## Volume per atom and density computed for crystals with the hcp structure

For 10 crystals with the hcp structure I have put together the volume per atom and density below. None of these numbers are measured. They come from LDA calculations run in VASP 6.6.1.

| crystal | volume per atom (Å³) | density (g/cm³) |
|---|---|---|
| Rh | 13.28 | 12.87 |
| Bi | 29.54 | 11.75 |
| Gd | 29.00 | 9.00 |
| Sn | 25.57 | 7.71 |
| In | 25.10 | 7.60 |
| As | 18.14 | 6.86 |
| Ga | 17.28 | 6.70 |
| Se | 20.63 | 6.36 |
| I | 33.39 | 6.31 |
| Al | 15.94 | 2.81 |

If you sort the crystals by volume per atom, the density jumps around without any clear trend. Density is the mean atomic mass divided by the volume per atom. With mass in u and volume in Å³, multiply by 1.6605 to get g/cm³. I has the largest volume per atom in the table, at 33.39 Å³. The smallest volume per atom belongs to Rh, at 13.28 Å³.